Calculated values of minimum direct gap, minimum optical phonon frequency and maximum zone-centre phonon frequency without LO shift for crystals of space group R3m

Here we gather the calculated minimum direct gap, minimum optical phonon frequency and maximum zone-centre phonon frequency without LO shift of 8 crystals of space group R3m. Every value was obtained with PBEsol using the unnamed code.

| crystal | minimum direct gap (eV) | min. optical phonon at Γ (cm⁻¹) | max. phonon at Γ, no LO shift (cm⁻¹) |
|---|---|---|---|
| RbLiTaNbO6 | 2.592 | 72 | 904.1 |
| Y2ScAlN4 | 1.059 | 117 | 637.5 |
| AlBAs2 | 0.552 | 85 | 630.6 |
| Al5B2Sb2As5 | 0.805 | 37 | 597.2 |
| ZrSnO3 | 2.683 | 138 | 580.9 |
| Al3In2As3P2 | 0.825 | 39 | 424.4 |
| Rb4CdAsP | 0.751 | 35 | 330.2 |
| Zn5TeSeS3 | 0.216 | 35 | 327.4 |

A mean minimum optical phonon frequency of 49 cm⁻¹ is found for the 4 crystals that contain arsenic, against 90 cm⁻¹ for all the rest. Crystals with a larger minimum direct gap tend to have a higher minimum optical phonon frequency as well, although this is a tendency rather than a strict rule. Al5B2Sb2As5 and AlBAs2 run against this tendency. Al5B2Sb2As5 has the larger minimum direct gap (0.805 eV against 0.552 eV), while its minimum optical phonon frequency of 37 cm⁻¹ is lower than the 85 cm⁻¹ of AlBAs2.